**A table of distance to the site's neighbours and change in volume per atom for point defects in crystals that contain aluminium**

Calculations with PBEsol, carried out in VASP, give the distance to the site's neighbours and change in volume per atom of the 6 point defects in crystals that contain aluminium listed below.

| crystal | crystal structure | defect | mean distance to neighbours (Å) | change in volume (%) |
|---|---|---|---|---|
| GaAlN2 | Cm | 25% Si | 1.79 | −0.671 |
| Ga3AlN4 | P3m1 | 4.17% C | 1.96 | 0.660 |
| Al2In2Sb3P | Pmm2 | 12.5% Sn | 2.82 | 0.681 |
| AlGa5Sb6 | P3m1 | Sn-doped, cell of 36 atoms | 2.61 | −0.050 |
| Al4GaN5 | R3m | 5% O | 1.99 | 0.336 |
| InAlSb2 | P-4m2 | 25% Sn, −2.25% biaxial strain in the (001) plane | 2.72 | 1.612 |

Among these crystals, the largest change in volume per atom belongs to InAlSb2 with 25% Sn (1.612 %) and the smallest change in volume per atom to GaAlN2 with 25% Si (−0.671 %). Where the distance to the site's neighbours is larger, the change in volume per atom is mostly larger too. Compared with Ga3AlN4 with 4.17% C, Sn-doped AlGa5Sb6 has the larger distance to the site's neighbours (2.61 Å against 1.96 Å). Even so, its change in volume per atom is smaller: −0.050 % against 0.660 %.